**Calculated maximum shift of a host atom, outward shift of the neighbours, defect formation energy and maximum gap near the Fermi level for selenium vacancies**

This entry collects maximum shift of a host atom, outward shift of the neighbours, defect formation energy and maximum gap near the Fermi level of 8 selenium vacancies, each obtained with r2SCAN in the unnamed code.

<table>
<tr><th>crystal</th><th>crystal structure</th><th>defect</th><th>max. shift of a host atom (Å)</th><th>mean outward shift of neighbours (Å)</th><th>defect formation energy (eV)</th><th>max. gap near the Fermi level (eV)</th></tr>
<tr><td>Tl3AsSe3</td><td>R3m</td><td>Se vacancy, cell of 27 atoms</td><td>0.46</td><td>-0.15</td><td>1.59</td><td>0.52</td></tr>
<tr><td>Pb7TeSe5S</td><td>R3m</td><td>Se vacancy (site 1 of 5), cell of 41 atoms</td><td>0.27</td><td>-0.11</td><td>2.58</td><td>0.55</td></tr>
<tr><td>ZnHg3Se2S2</td><td>Pmm2</td><td>Se vacancy, cell of 31 atoms</td><td>0.83</td><td>-0.14</td><td>1.48</td><td>0.90</td></tr>
<tr><td>VSeO4</td><td>P2_1/c</td><td>Se vacancy, cell of 47 atoms</td><td>0.32</td><td>0.13</td><td>0.88</td><td>0.98</td></tr>
<tr><td>ZnCd6Se3S4</td><td>R3m</td><td>Se vacancy (site 3 of 3), cell of 41 atoms</td><td>0.52</td><td>-0.51</td><td>2.86</td><td>1.23</td></tr>
<tr><td>WSeS</td><td>–</td><td>Se vacancy, sheet, cell of 35 atoms</td><td>0.15</td><td>-0.04</td><td>2.61</td><td>1.31</td></tr>
<tr><td>ZnSe</td><td>R3m</td><td>Se vacancy (site 2 of 4), cell of 31 atoms</td><td>0.68</td><td>-0.25</td><td>3.99</td><td>1.59</td></tr>
<tr><td>Ga2Se3</td><td>I4_1md</td><td>Se vacancy (3-fold site), cell of 39 atoms</td><td>1.06</td><td>0.05</td><td>1.17</td><td>1.87</td></tr>
</table>

The outward shift of the neighbours tends to run against the defect formation energy: a higher defect formation energy usually comes with a smaller outward shift of the neighbours. Compare the Se vacancy in WSeS with the Se vacancy in Tl3AsSe3: the defect formation energy is 2.61 eV against 1.59 eV, while the outward shift of the neighbours is -0.04 Å against -0.15 Å, so the outward shift of the neighbours of the Se vacancy in WSeS is larger despite its higher defect formation energy.

For the 3 crystals that contain zinc, the mean outward shift of the neighbours comes to -0.30 Å, while the other crystals give -0.02 Å. The outward shifts of the neighbours span -0.51 Å (the Se vacancy in ZnCd6Se3S4) to 0.13 Å (the Se vacancy in VSeO4).

The defects are neutral, and their energies are for atoms exchanged with the pure elements.